Below are calculated values for 17 crystals that contain zinc. The table gives the band gap, volume per atom and minimum optical phonon frequency, computed with PBE in GPAW. The mean atomic mass column is not computed. It is fixed by the chemical formula.

```
crystal     structure  mean atomic mass (u)  band gap (eV)  volume per atom (Å³)  min. optical phonon at Γ (cm⁻¹)
ZnO            P6_422                    41           0.30                11.036                             41.5
ZnGeN2            R3m                    42           0.00                11.979                            119.9
ZnNi           P4/mmm                    62           0.00                12.046                            209.8
ZnFeCoSi        F-43m                    52           0.00                12.105                            153.0
MgZnO2            R3m                    30           1.64                12.268                            118.3
KNaZn2F6        Fm-3m                    31           3.44                13.668                           -101.8
Zn2CoAg        P4/mmm                    74           0.00                13.945                             90.1
LiZnFe2As2       P4mm                    56           0.00                14.455                            116.2
ZnCdO2           P3m1                    52           0.00                14.475                             66.7
LiZn            Fd-3m                    36           0.00                14.697                            137.8
ZnS            P6_422                    49           1.41                18.238                             60.5
ZnCuSeS          P3m1                    60           0.00                20.567                             62.4
ZnSe           P6_422                    72           0.52                21.259                             49.4
Zn3TeSeS         P3m1                    72           0.34                24.214                             42.5
ZnCdHg2S4          Cm                    88           0.35                24.867                             24.9
ZnTe           P6_422                    96           0.31                26.480                             44.9
MgZn2HgTe4      P-4m2                   108           0.71                32.324                             28.1
```

The band gap and the minimum optical phonon frequency tend to move in opposite directions. A larger band gap usually comes with a lower minimum optical phonon frequency. Compare MgZnO2 with ZnO. The band gap is 1.64 eV for MgZnO2 and 0.30 eV for ZnO. The minimum optical phonon frequency is 118.3 cm⁻¹ for MgZnO2 and 41.5 cm⁻¹ for ZnO, so it is higher for the crystal with the larger band gap.

With PBE, calculated band gaps usually come out smaller than measured ones. Some phonon frequencies in the table may be negative. These are imaginary frequencies, and they mean the structure is not stable in this form. Not every crystal here is known to exist. Some are only hypothetical, and the calculations cannot tell which can be made.